Crystals that contain lithium: shear modulus, bulk modulus and volume per atom

For 13 crystals that contain lithium, shear modulus, bulk modulus and volume per atom were calculated with rigid-ion Morse, using LAMMPS. The results are tabulated below. The mean atomic mass column comes from the chemical formula, not from the calculations.

```
crystal              mean atomic mass (u)  shear modulus (GPa)  bulk modulus (GPa)  volume per atom (Å³)
Li8GeO6 (R-3)                       14.94                 41.3                 143                   8.3
Li4SiGeO6 (Cm)                      18.71                 34.7                  71                  10.5
Li4Si3GeO10 (P1)                    19.15                 39.5                  73                  11.9
LiAl5O8 (Pmna)                      19.27                112.6                 242                   8.6
Li2Al2Si3GeO12 (P1)                 20.84                 63.2                 143                  10.0
LiScO2 (P4_12_12)                   20.97                 17.3                  79                  13.5
Li2TiCoO4 (C2/m)                    23.08                 44.1                 121                   9.3
Li2ZrSiO5 (P4/nmm)                  23.69                 95.4                 176                  10.9
LiTiCrO4 (Imma)                     24.40                 77.1                 144                  10.6
Li2CoGeO4 (P2/m)                    26.18                 69.0                 134                   9.0
LiAlCo2O4 (C2/m)                    26.97                 97.8                 186                   8.6
Sr2Li2Mg2O5 (P-3m1)                 28.88                 46.8                 111                  11.7
Li2Sn2O5 (Ccc2)                     36.81                 10.6                  49                  15.7
```

The largest volume per atom in the table belongs to Li2Sn2O5 (15.7 Å³), the smallest to Li8GeO6 (8.3 Å³). The table shows bulk modulus falling as volume per atom rises. Crystals with a larger volume per atom mostly have a lower bulk modulus. The tendency does not hold for Li2ZrSiO5 and Li2TiCoO4. Despite a larger volume per atom (10.9 Å³ against 9.3 Å³), Li2ZrSiO5 has a higher bulk modulus, 176 GPa against 121 GPa. Mean volume per atom: 9.0 Å³ for the 3 crystals that contain cobalt, 11.2 Å³ for the rest.